For 13 crystals of three elements, the density of states near the Fermi level, density and volume per atom were calculated with PW91 using GPAW 26.7.0. The results are tabulated below. Mean atomic masses were taken from the formulas, not from the calculations.

| crystal | DOS within 0.2 eV of the Fermi level (states/eV per atom) | density (g/cm³) | volume per atom (Å³) | mean atomic mass (u) |
|---|---|---|---|---|
| SrAl2Si2 (P-3m1) | 0.13 | 2.88 | 22.82 | 39.55 |
| YScAs2 (P4/mmm) | 0.11 | 5.18 | 22.74 | 70.93 |
| InBAs2 (P3m1) | 0.16 | 5.44 | 21.03 | 68.87 |
| Li2AuSn (F-43m) | 0.26 | 7.80 | 17.53 | 82.39 |
| Cu2AgSn (F-43m) | 0.23 | 8.90 | 16.50 | 88.42 |
| CsCdH3 (cubic perovskite) | 0.08 | 5.14 | 16.06 | 49.67 |
| Li2AgP (P6_3/mmc) | 0.07 | 4.00 | 15.84 | 38.18 |
| AlCuAg (P3m1) | 0.30 | 7.17 | 15.32 | 66.13 |
| Mn2AlW (Heusler) | 0.79 | 10.38 | 12.83 | 80.17 |
| AlNi2Ge (Heusler) | 0.34 | 7.27 | 12.40 | 54.25 |
| CaMoO3 (cubic perovskite) | 0.37 | 4.97 | 12.30 | 36.80 |
| Si2SnC5 (P3m1) | 0.11 | 4.40 | 11.08 | 29.37 |
| ZnBe4Pd (F-43m) | 0.17 | 5.81 | 9.91 | 34.64 |

At the top of the range for density of states near the Fermi level stood Mn2AlW with 0.79 states/eV per atom, and at the bottom stood Li2AgP with 0.07 states/eV per atom. A higher density tended to go with a higher density of states near the Fermi level in this table. Against this tendency, the density of states near the Fermi level of Cu2AgSn (0.23 states/eV per atom) was lower than that of CaMoO3 (0.37 states/eV per atom), even though Cu2AgSn had the higher density (8.90 g/cm³ against 4.97 g/cm³). CsCdH3 and SrAl2Si2 also went against the trend. CsCdH3 had the higher density of the two (5.14 g/cm³ against 2.88 g/cm³), but its density of states near the Fermi level was lower, at 0.08 states/eV per atom against 0.13 states/eV per atom for SrAl2Si2.